### Crystals of two elements and their calculated bulk modulus, density and Poisson's ratio

For 9 crystals of two elements, the bulk modulus, density and Poisson's ratio were calculated with PET-OMAD-S using UPET, and the results are collected in the table below. Whereas the other quantities were calculated, the mean atomic mass is fixed by the chemical formula.

\begin{tabular}{lrrrrr}
\hline
crystal & structure & bulk modulus (GPa) & density (g/cm³) & mean atomic mass (u) & Poisson's ratio \\
\hline
TeSe5 & C2 & 29.07 & 5.716 & 87.1 & 0.18 \\
Ge9Sn & R3m & 58.89 & 5.355 & 77.2 & 0.26 \\
PdIr3 & Cu3Au type & 329.01 & 20.083 & 170.8 & 0.29 \\
SrCa5 & C2/m & 16.52 & 1.889 & 48.0 & 0.29 \\
Pd5Mo & P-62m & 223.65 & 11.979 & 104.7 & 0.35 \\
CaSe & P6\_3/mmc & 38.60 & 3.185 & 59.5 & 0.38 \\
RbO2 & I4/mmm & 27.79 & 3.447 & 39.2 & 0.38 \\
Na3Li & Fm-3m & 9.04 & 0.980 & 19.0 & 0.38 \\
Ta8W & I4/mmm & 183.47 & 17.276 & 181.3 & 0.42 \\
\hline
\end{tabular}

The density does not appear to follow the Poisson's ratio in any consistent way across this set of crystals. The Poisson's ratio ranges from 0.18 for TeSe5 to 0.42 for Ta8W.